I calculated the formation energy, lattice parameter c and band gap of 7 crystals of space group Pmma that contain nitrogen with PBE, using Quantum ESPRESSO, and collected the results in the following table.

| crystal | formation energy (eV/atom) | c (Å) | band gap (eV) |
|---|---|---|---|
| LaTiNO2 | -2.662 | 5.7143 | 0.87 |
| LaHfNO2 | -2.694 | 5.9969 | 1.39 |
| TaNbN2 | -1.110 | 5.1528 | 0.00 |
| LaZrNO2 | -2.618 | 6.0672 | 1.42 |
| WMoN2 | -0.317 | 4.9460 | 0.00 |
| ZrWN2 | -0.809 | 5.1316 | 0.00 |
| VWN2 | -0.651 | 4.8493 | 0.00 |

I found that a larger lattice parameter c usually went together with a larger band gap.